# Calculated values of minimum optical phonon frequency, maximum zone-centre phonon frequency without LO shift and density for crystals of space group P6_3/mmc that contain silicon

We report the minimum optical phonon frequency, maximum zone-centre phonon frequency without LO shift and density of 10 crystals of space group P6_3/mmc that contain silicon. Each value was calculated with r2SCAN, as implemented in the unnamed plane-wave code.

| crystal | min. optical phonon at Γ (cm⁻¹) | max. phonon at Γ, no LO shift (cm⁻¹) | density (g/cm³) |
|---|---|---|---|
| ThSi | 62.6 | 250 | 6.377 |
| LiSiPb | 48.4 | 307 | 6.334 |
| Sc2Si | 145.8 | 327 | 3.439 |
| Pt2Si3 | -26.1 | 348 | 9.909 |
| Zr2RuSi | 65.6 | 386 | 6.835 |
| SiGe3C2 | -99.8 | 401 | 5.836 |
| MnAl2Si | 162.0 | 414 | 4.196 |
| Si | 109.4 | 514 | 2.313 |
| Ta4SiC3 | 53.6 | 667 | 13.201 |
| V4SiC3 | 77.0 | 720 | 5.521 |

Where the density is higher, the minimum optical phonon frequency is usually lower. The trend does not hold for Zr2RuSi and SiGe3C2. Although the density of Zr2RuSi is higher (6.835 g/cm³ compared with 5.836 g/cm³), its minimum optical phonon frequency is higher, at 65.6 cm⁻¹ against -99.8 cm⁻¹.

Averaged over the 3 crystals that contain carbon, the minimum optical phonon frequency is 10.3 cm⁻¹, against 81.1 cm⁻¹ for the other crystals. Values of the minimum optical phonon frequency lie between -99.8 cm⁻¹, for SiGe3C2, and 162.0 cm⁻¹, for MnAl2Si.

In the table, imaginary phonon frequencies are listed as negative values. Their presence shows that the structure is unstable in the given form.